For 7 crystals of space group Cm, the table lists formation energy, density and mean nearest-neighbour distance. These are calculated values, obtained with PBEsol in VASP.

```
crystal,formation energy (eV/atom),density (g/cm³),mean nearest-neighbour distance (Å)
GePb4C,0.6074,8.835,2.372
Mo3Si3C5,0.3406,6.410,1.915
ZnCd3TeSe2S,-0.5269,5.502,2.494
AlGaIn2B2As6,-0.0380,5.273,2.241
YSc5InN7,-1.7033,5.272,2.229
AlGa2Sb2As,-0.1736,5.029,2.538
CsRbTeSe4,-0.6310,4.766,2.782
```

There is a general tendency for the density to be higher where the formation energy is higher. AlGaIn2B2As6 has a higher formation energy than ZnCd3TeSe2S (−0.0380 eV/atom against −0.5269 eV/atom), but its density, 5.273 g/cm³, is lower than that of ZnCd3TeSe2S, 5.502 g/cm³.